# Crystals of four elements compared by Fermi velocity, minimum optical phonon frequency and maximum zone-centre phonon frequency without LO shift

None of the numbers in this table were measured. They are the Fermi velocity, minimum optical phonon frequency and maximum zone-centre phonon frequency without LO shift of 16 crystals of four elements, computed with LDA in CP2K. The mean atomic mass was not computed in the calculations but derived from the formula.

| crystal | mean atomic mass (u) | mean Fermi velocity (×10⁵ m/s) | min. optical phonon at Γ (cm⁻¹) | max. phonon at Γ, no LO shift (cm⁻¹) |
|---|---|---|---|---|
| HgGeTeSe (P4/mmm) | 120 | 6.287 | -126.1 | 141 |
| CdSnTeSe (P4/mmm) | 109 | 7.106 | -37.3 | 119 |
| CuHgTeS (P3m1) | 106 | 4.855 | 35.9 | 324 |
| ZnSnTeSe (P4/mmm) | 98 | 7.355 | -95.8 | 130 |
| GaInSbP (P3m1) | 84 | 3.485 | 43.4 | 338 |
| InBSbAs (Pmm2) | 81 | 6.781 | 44.2 | 650 |
| AlBBiAs (P3m1) | 80 | 8.811 | 51.6 | 716 |
| GaInSbN (P4/mmm) | 80 | 6.872 | -337.2 | 262 |
| GaInSbN (Pmm2) | 80 | 7.550 | 83.6 | 552 |
| AlBSbAs (P3m1) | 59 | 5.117 | 58.8 | 558 |
| InBAsN (R3m) | 54 | 9.984 | 106.6 | 966 |
| AlSbPN (R3m) | 48 | 12.922 | 114.4 | 605 |
| KTiPCl (R3m) | 38 | 1.191 | 115.8 | 321 |
| TiVCN (P4/mmm) | 31 | 5.080 | 266.1 | 662 |
| CaScSiH (P-6m2) | 29 | 4.105 | 119.5 | 1197 |
| AlBPN (P-6m2) | 21 | 3.825 | 52.6 | 1048 |

Knowing the Fermi velocity of a crystal here tells us little about its mean atomic mass. Of all the crystals in the table, AlSbPN has the highest Fermi velocity, at 12.922 ×10⁵ m/s, and KTiPCl has the lowest, at 1.191 ×10⁵ m/s.

In the table of phonon frequencies, a negative number marks an imaginary frequency. Such a value means that the structure is not stable in the form shown. It is worth keeping in mind that such calculations cannot tell whether every one of these crystals can be produced. Some of them are known only from theory.